Here are calculated values for 14 crystals of the Cu3Au type, covering Fermi velocities, obtained with r2SCAN using VASP. The crystal structures were relaxed beforehand with PBEsol. The mean atomic mass in the table is not a calculated result but follows directly from the formula.

| crystal | mean Fermi velocity (×10⁵ m/s) | mean atomic mass (u) |
|---|---|---|
| HfIr3 | 5.269 | 188.8 |
| InPt3 | 4.110 | 175.0 |
| TiPt3 | 3.017 | 158.3 |
| Ce3Tl | 1.538 | 156.2 |
| Ta3Cu | 3.856 | 151.6 |
| Ce3In | 1.587 | 133.8 |
| Pd3Pb | 2.553 | 131.6 |
| Ag3Pt | 9.363 | 129.7 |
| Ce3Ga | 2.012 | 122.5 |
| GdPd3 | 5.753 | 119.1 |
| AlPd3 | 3.719 | 86.6 |
| Ni3Sb | 2.791 | 74.5 |
| Co3Ni | 3.665 | 58.9 |
| Mg3Sc | 4.804 | 29.5 |

Comparing the Fermi velocity with the mean atomic mass row by row, no consistent pattern shows up. The series Ce3Ga 2.012 ×10⁵ m/s, Ce3In 1.587 ×10⁵ m/s, Ce3Tl 1.538 ×10⁵ m/s changes only one element, moving down a group, and the Fermi velocity decreases each time.